Computed values of band gap, effective electron mass and formation energy for crystals of space group P2_1/c

The following table gives calculated values for the band gap, effective electron mass and formation energy of 6 crystals of space group P2_1/c. All values come from PBEsol calculations performed in VASP.

```
crystal    band gap (eV)  electron mass (mₑ)  formation energy (eV/atom)
La2ScAlO6          4.304                 2.3                       -3.53
SrSnO2             1.527                 0.7                       -2.12
NaBO2              4.248                 0.6                       -2.28
BeCuN              0.499                 0.5                       -0.41
CsInSe3            1.321                 0.4                       -0.70
SnSiO4             2.067                 0.3                       -2.21
```

In this set, the order of the formation energies is the reverse of the order of the band gaps throughout. At the upper end of the range of formation energies stands BeCuN with -0.41 eV/atom, and at the lower end La2ScAlO6 with -3.53 eV/atom.